Crystals that contain mercury, calculated density and Debye temperature

We calculated density and Debye temperature for 8 crystals that contain mercury with PET-MAD-S 1.6. UPET was used for all runs. The results are listed below.

| crystal | density (g/cm³) | elastic Debye temperature (K) |
|---|---|---|
| Cd4HgTe4Se (P1) | 6.060 | 150.7 |
| Cd4HgTe4S (Imm2) | 5.975 | 153.3 |
| ZnHg2Te3 (Imm2) | 7.133 | 155.6 |
| CdHgSeS (Pmm2) | 6.401 | 163.6 |
| Ba4CdHgSn2 (R-3m) | 6.055 | 166.1 |
| ZnCdHgS3 (P3m1) | 5.566 | 211.4 |
| Zn5HgTe5S (P3m1) | 5.902 | 211.7 |
| Cd2HgF6 (Immm) | 7.425 | 288.7 |

In this table the density and the Debye temperature show no clear relation.